# Crystals of four elements compared by density, density of states near the Fermi level, mean nearest-neighbour distance and maximum zone-centre phonon frequency without LO shift

Each row of the table belongs to one of 11 crystals of four elements and shows its density, density of states near the Fermi level, mean nearest-neighbour distance and maximum zone-centre phonon frequency without LO shift, as the unnamed code calculates them with PBEsol.

```json
[
  {"crystal": "HfSi3CN3", "structure": "P4mm", "density (g/cm³)": 7.0, "DOS within 0.2 eV of the Fermi level (states/eV per atom)": 0.243, "mean nearest-neighbour distance (Å)": 1.913, "max. phonon at Γ, no LO shift (cm⁻¹)": 860},
  {"crystal": "Sr2TiNbO6", "structure": "I4/m", "density (g/cm³)": 5.5, "DOS within 0.2 eV of the Fermi level (states/eV per atom)": 0.212, "mean nearest-neighbour distance (Å)": 2.108, "max. phonon at Γ, no LO shift (cm⁻¹)": 782},
  {"crystal": "BaNaTa2O6", "structure": "P4/mmm", "density (g/cm³)": 7.9, "DOS within 0.2 eV of the Fermi level (states/eV per atom)": 0.166, "mean nearest-neighbour distance (Å)": 2.171, "max. phonon at Γ, no LO shift (cm⁻¹)": 776},
  {"crystal": "AlGa3Bi3N", "structure": "Pmm2", "density (g/cm³)": 7.3, "DOS within 0.2 eV of the Fermi level (states/eV per atom)": 0.464, "mean nearest-neighbour distance (Å)": 2.481, "max. phonon at Γ, no LO shift (cm⁻¹)": 764},
  {"crystal": "ZrNbW2N2", "structure": "Amm2", "density (g/cm³)": 12.1, "DOS within 0.2 eV of the Fermi level (states/eV per atom)": 0.608, "mean nearest-neighbour distance (Å)": 2.074, "max. phonon at Γ, no LO shift (cm⁻¹)": 736},
  {"crystal": "TaNbRuC", "structure": "P-6m2", "density (g/cm³)": 11.9, "DOS within 0.2 eV of the Fermi level (states/eV per atom)": 0.591, "mean nearest-neighbour distance (Å)": 2.309, "max. phonon at Γ, no LO shift (cm⁻¹)": 657},
  {"crystal": "TiTaNb2N4", "structure": "P4mm", "density (g/cm³)": 9.5, "DOS within 0.2 eV of the Fermi level (states/eV per atom)": 0.444, "mean nearest-neighbour distance (Å)": 2.157, "max. phonon at Γ, no LO shift (cm⁻¹)": 621},
  {"crystal": "Gd4BiSbN4", "structure": "P4/mmm", "density (g/cm³)": 8.2, "DOS within 0.2 eV of the Fermi level (states/eV per atom)": 0.593, "mean nearest-neighbour distance (Å)": 2.500, "max. phonon at Γ, no LO shift (cm⁻¹)": 534},
  {"crystal": "ZrHfWMo3", "structure": "R3m", "density (g/cm³)": 11.6, "DOS within 0.2 eV of the Fermi level (states/eV per atom)": 0.511, "mean nearest-neighbour distance (Å)": 2.809, "max. phonon at Γ, no LO shift (cm⁻¹)": 329},
  {"crystal": "NiAgPd4Sn2", "structure": "Pmmm", "density (g/cm³)": 11.1, "DOS within 0.2 eV of the Fermi level (states/eV per atom)": 0.434, "mean nearest-neighbour distance (Å)": 2.762, "max. phonon at Γ, no LO shift (cm⁻¹)": 209},
  {"crystal": "TiAgRhRu", "structure": "F-43m", "density (g/cm³)": 10.2, "DOS within 0.2 eV of the Fermi level (states/eV per atom)": 1.317, "mean nearest-neighbour distance (Å)": 2.668, "max. phonon at Γ, no LO shift (cm⁻¹)": 208}
]
```

As a rule, the maximum zone-centre phonon frequency without LO shift is lower where the mean nearest-neighbour distance is larger. The tendency does not hold for AlGa3Bi3N and TiTaNb2N4. Although AlGa3Bi3N has a larger mean nearest-neighbour distance (2.481 Å against 2.157 Å), its maximum zone-centre phonon frequency without LO shift is higher than that of TiTaNb2N4 (764 cm⁻¹ against 621 cm⁻¹). Of all entries, HfSi3CN3 has the highest maximum zone-centre phonon frequency without LO shift, at 860 cm⁻¹, and TiAgRhRu the lowest maximum zone-centre phonon frequency without LO shift, at 208 cm⁻¹.